Computed volume per atom and Young's modulus across crystals that contain indium

Using MACE 0.3.16 with MACE-MPA-0, we obtained the volume per atom and Young's modulus of 9 crystals that contain indium, listed below. Unlike the other columns, the mean atomic mass follows from the composition.

\begin{tabular}{lrrrr}
\hline
crystal & structure & mean atomic mass (u) & volume per atom (Å³) & Young's modulus (GPa) \\
\hline
GaIn4Sb4P & Cm & 105 & 32.555 & 51 \\
AlGa2In3As6 & P1 & 80 & 26.565 & 66 \\
Zr2InCuAu & Cmmm & 112 & 19.617 & 89 \\
TiInO3 & R3c & 42 & 11.829 & 137 \\
Al2In3BiAs4 & R3m & 91 & 28.617 & 44 \\
AlGaIn2O6 & Pm & 42 & 11.604 & 195 \\
InAsO4 & Cmmm & 42 & 11.532 & 213 \\
AlIn3Se4 & Pm-3m & 86 & 24.834 & 46 \\
KSrIn3P4 & P-43m & 66 & 31.212 & 21 \\
\hline
\end{tabular}

The volume per atom is largest for GaIn4Sb4P (32.555 Å³) and smallest for InAsO4 (11.532 Å³). The Young's modulus and the volume per atom broadly move in opposite directions: where the Young's modulus is higher, the volume per atom is mostly smaller. GaIn4Sb4P and Al2In3BiAs4 go against this trend: GaIn4Sb4P has the higher Young's modulus of the two (51 GPa against 44 GPa), yet its volume per atom is larger (32.555 Å³ against 28.617 Å³). For the 3 crystals that contain oxygen, the volume per atom averages 11.655 Å³. The other crystals average 27.233 Å³.